### Calculated density, mean nearest-neighbour distance and formation energy, crystals of three elements

Below: density, mean nearest-neighbour distance and formation energy for 13 crystals of three elements, as calculated with SevenNet-0 in SevenNet. Unlike the other columns, the mean atomic mass followed directly from the formula.

```
crystal                    mean atomic mass (u)  density (g/cm³)  mean nearest-neighbour distance (Å)  formation energy (eV/atom)
SiGeO4 (P2_12_12)                         27.45            5.275                               1.8240                       -2.08
Zn2GeO4 (I-42d)                           38.20            5.021                               1.8423                       -1.59
MgTiO3 (P4mm)                             24.03            3.074                               1.8918                       -2.77
TiGeO4 (I4_1md)                           30.75            4.984                               1.9175                       -2.32
SiPbO3 (cubic perovskite)                 56.66            8.930                               2.0296                       -1.80
GaInO3 (R32)                              46.51            6.646                               2.0562                       -1.68
Cd2SnO4 (Imma)                            58.22            6.585                               2.1465                       -1.36
Rb2RuF6 (P-3m1)                           42.89            4.095                               2.1991                       -2.32
Sc3C2F (P-3m1)                            29.65            3.765                               2.2827                       -1.42
CoNi3Si4 (Pm)                             43.42            5.966                               2.2942                       -0.54
Mg4CdS5 (I-4m2)                           36.99            2.590                               2.4777                       -1.26
MnNi2Sb (P6_3/mmc)                        73.52            8.282                               2.5284                       -0.11
Cu2AgSn (P2_1/m)                          88.42            9.108                               2.6811                        0.02
```

The density was highest for Cu2AgSn (9.108 g/cm³) and lowest for Mg4CdS5 (2.590 g/cm³). Crystals with a higher mean atomic mass mostly had a higher density as well. Rb2RuF6 and SiGeO4 were one exception. Although Rb2RuF6 had the higher mean atomic mass (42.89 u, against 27.45 u for SiGeO4), its density of 4.095 g/cm³ was lower than the 5.275 g/cm³ of SiGeO4. The volume per atom of Rb2RuF6 was 17.4 Å³, that of SiGeO4 8.6 Å³. This larger volume outweighed the heavier atoms of Rb2RuF6, so Rb2RuF6 came out less dense. Density being mean atomic mass over volume per atom, nothing else was needed to explain it.